This table covers 8 crystals of four elements. For each crystal it gives bulk modulus, density, elastic constant C11 and transverse speed of sound. The values come from PBEsol calculations run in the unnamed plane-wave code.

```
crystal      structure  bulk modulus (GPa)  density (g/cm³)  C11 (GPa)  transverse speed of sound (km/s)
TaAlRhRu          P4mm               235.1            11.91      354.7                             2.826
HfTiCN            P4mm               265.2             9.67      527.5                             4.535
Al6Ni3PtRu2     P4/mmm               190.1             8.01      263.9                             3.322
CaTi2PbO6         P4mm                96.6             6.04      275.2                             2.862
ScAlIn2O6           R3               183.8             5.85      324.2                             3.691
Cd2SiGeAs4         I-4                63.8             5.34       94.7                             2.392
MgCdGe2P4          I-4                71.0             3.83      106.3                             2.958
Cs4ZrGeCl12       R-3m                11.2             3.42       19.9                             1.320
```

The elastic constant C11 ranges from 19.9 GPa for Cs4ZrGeCl12 to 527.5 GPa for HfTiCN. As a rule, the bulk modulus is higher in crystals whose elastic constant C11 is higher. Compare CaTi2PbO6 with Al6Ni3PtRu2. The elastic constant C11 is 275.2 GPa for CaTi2PbO6 and 263.9 GPa for Al6Ni3PtRu2, so it is higher for CaTi2PbO6. The bulk modulus is 96.6 GPa for CaTi2PbO6 and 190.1 GPa for Al6Ni3PtRu2, which is lower for CaTi2PbO6. The 3 crystals that contain germanium have a mean elastic constant C11 of 73.6 GPa. The other crystals have a mean elastic constant C11 of 349.1 GPa.